### Table of ionisation energy, electron affinity, minimum direct gap and surface energy for films with (010) faces that contain phosphorus

Calculations with r2SCAN in GPAW were carried out for 10 films with (010) faces that contain phosphorus, and the resulting ionisation energy, electron affinity, minimum direct gap and surface energy are tabulated below.

```
crystal        crystal structure    film  ionisation energy (eV)  electron affinity (eV)  minimum direct gap (eV)  surface energy (J/m²)
Al2PN(010)                    Cm  15.6 Å                   5.724                    2.94                    3.014                   1.03
AlIn2P3(010)                  Cc   7.0 Å                   5.593                    3.72                    1.876                   0.70
Al3As2P(010)                Imm2  17.9 Å                   5.705                    4.35                    1.821                   0.86
Al3AsPN(010)                Imm2   3.7 Å                   5.116                    3.50                    1.619                   0.72
In4AsP3(010)                  Cm  10.5 Å                   5.435                    3.94                    1.509                   0.60
ZnSnAsP(010)                  Cc   8.1 Å                   5.253                    4.43                    1.236                   0.73
In3SbAsP(010)                 Cm   6.5 Å                   5.104                    4.43                    1.079                   0.58
CdP2(010)                 Pna2_1   8.2 Å                   5.003                    4.13                    1.028                   0.80
OsP2(010)                   Pnnm   8.8 Å                   5.383                    5.11                    0.819                   2.00
HgP4(010)                 P2_1/c  10.4 Å                   5.106                    4.41                    0.698                   0.72
```

The highest ionisation energy in the table is found for Al2PN(010) (5.724 eV), the lowest for CdP2(010) (5.003 eV). The minimum direct gap mostly increases along with the ionisation energy.

OsP2(010) does not follow this tendency. Compared with Al3AsPN(010), it has the higher ionisation energy (5.383 eV against 5.116 eV), but the smaller minimum direct gap (0.819 eV against 1.619 eV). A mean ionisation energy of 5.534 eV is found for the 4 crystals that contain aluminium, compared with 5.214 eV for the rest.